Here I have collected surface energy and mean nearest-neighbour distance for 7 films that contain zinc. All values were calculated with CHGNet 0.3.0+D3(BJ), using the chgnet package.

```
crystal,crystal structure,film,surface energy (J/m²),mean nearest-neighbour distance (Å)
Zn2SeS(11-20),R3m,5.9 Å,0.6,2.325
MgZnO2(11-20),R-3m,6.1 Å,1.9,2.003
CdZnS2(11-20),P3m1,4.0 Å,0.4,2.315
ZnSe(110),zinc blende,15.9 Å,0.5,2.433
MgZnTe2(11-20),R3m,8.8 Å,0.3,2.634
NaZnF3(001),Pnma,10.8 Å,0.6,2.074
MgZn2CdO4(010),Amm2,4.0 Å,2.2,1.969
```

The surface energy is highest for MgZn2CdO4(010), with 2.2 J/m², and lowest for MgZnTe2(11-20), with 0.3 J/m². Crystals with a higher surface energy tend to have a smaller mean nearest-neighbour distance, though not in every case. Compare Zn2SeS(11-20) and CdZnS2(11-20): surface energy 0.6 J/m² and 0.4 J/m², mean nearest-neighbour distance 2.325 Å and 2.315 Å. Here the crystal with the higher surface energy has the larger mean nearest-neighbour distance, against the trend.